Crystals of space group R3c and their mean nearest-neighbour distance and formation energy

Listed here are 13 crystals of space group R3c with their mean nearest-neighbour distance and formation energy, each obtained from an r2SCAN calculation in the unnamed plane-wave code.

```
crystal  mean nearest-neighbour distance (Å)  formation energy (eV/atom)
SrHgBr3                                 3.04                      -1.571
SrHgCl3                                 2.91                      -1.750
LiNbSe3                                 2.47                      -0.921
NbAgS3                                  2.36                      -0.683
TaAgS3                                  2.35                      -0.716
CaHgF3                                  2.30                      -2.792
VAgS3                                   2.24                      -0.521
InBiO3                                  2.15                      -1.535
RuBiO3                                  2.11                      -1.037
HfCdO3                                  2.09                      -2.764
CrBiO3                                  2.05                      -1.838
Ag3SbO4                                 2.05                      -0.639
Ag3PO4                                  1.81                      -1.225
```

Among these crystals, VAgS3 has the highest formation energy (-0.521 eV/atom) and CaHgF3 the lowest (-2.792 eV/atom). No clear connection between formation energy and mean nearest-neighbour distance appears in these results. For VAgS3 -0.521 eV/atom, NbAgS3 -0.683 eV/atom, TaAgS3 -0.716 eV/atom, the formation energy decreases steadily as one element moves down its group. The 5 crystals that contain silver have a mean formation energy of -0.757 eV/atom, and the others one of -1.776 eV/atom.